Computed density of states near the Fermi level and distance to the site's neighbours for point defects in crystals that contain silicon

The table below gives the density of states near the Fermi level and distance to the site's neighbours for 16 point defects in crystals that contain silicon, all of them calculated with PBEsol in the unnamed plane-wave code.

| crystal | crystal structure | defect | DOS within 0.4 eV of the Fermi level (states/eV per atom) | mean distance to neighbours (Å) |
|---|---|---|---|---|
| CrCoSi2 | P2_1 | 25% Sn | 0.79 | 2.72 |
| Cr3Si | Pm-3n | 16.7% Nb | 0.65 | 2.68 |
| W2Mo3Si3 | Ibam | 16.7% Bi | 0.65 | 2.71 |
| Ti3VSi4 | Pmmm | Ta-doped, cell of 32 atoms | 0.64 | 2.75 |
| SiSnTe | – | 25% Ge, sheet | 0.46 | 2.65 |
| CoNi3Si4 | Pm | 8.33% Al, +2% biaxial strain in the (100) plane | 0.33 | 2.56 |
| HfTiSi4 | F222 | Mo-doped, cell of 36 atoms | 0.30 | 2.67 |
| Co2NiSi6 | P-3m1 | 16.7% As | 0.28 | 2.36 |
| CoNi3Si8 | Cmmm | Cu-doped, cell of 24 atoms | 0.26 | 2.38 |
| WSi2 | I4/mmm | 5.56% Cr | 0.25 | 2.61 |
| TaSiC2 | P3m1 | Ga-doped, cell of 32 atoms | 0.22 | 2.04 |
| Pt2Si | P-62m | 5.56% Ni | 0.21 | 2.71 |
| Si6GeC5 | Pmm2 | 16.7% Ga | 0.21 | 1.99 |
| Si7Sn | P3m1 | Mg-doped, cell of 32 atoms | 0.16 | 2.56 |
| Si4GeC3 | Amm2 | P-doped, cell of 32 atoms | 0.14 | 2.18 |
| Si3C | Imm2 | 3.33% B | 0.14 | 1.69 |

As a rule, though not without exception, a crystal with a larger distance to the site's neighbours also has a higher density of states near the Fermi level here. I find a departure from this tendency in Pt2Si with 5.56% Ni and CoNi3Si4 with 8.33% Al. The distance to the site's neighbours is 2.71 Å for Pt2Si with 5.56% Ni and 2.56 Å for CoNi3Si4 with 8.33% Al, so it is larger for Pt2Si with 5.56% Ni, yet the density of states near the Fermi level of Pt2Si with 5.56% Ni, 0.21 states/eV per atom, is lower than the 0.33 states/eV per atom of CoNi3Si4 with 8.33% Al. The crystals CrCoSi2 with 25% Sn and Pt2Si with 5.56% Ni have nearly the same distance to the site's neighbours, 2.72 Å and 2.71 Å, yet their densities of states near the Fermi level differ clearly, 0.79 states/eV per atom against 0.21 states/eV per atom. I find a mean density of states near the Fermi level of 0.18 states/eV per atom for the 4 crystals that contain carbon, and of 0.42 states/eV per atom for the rest.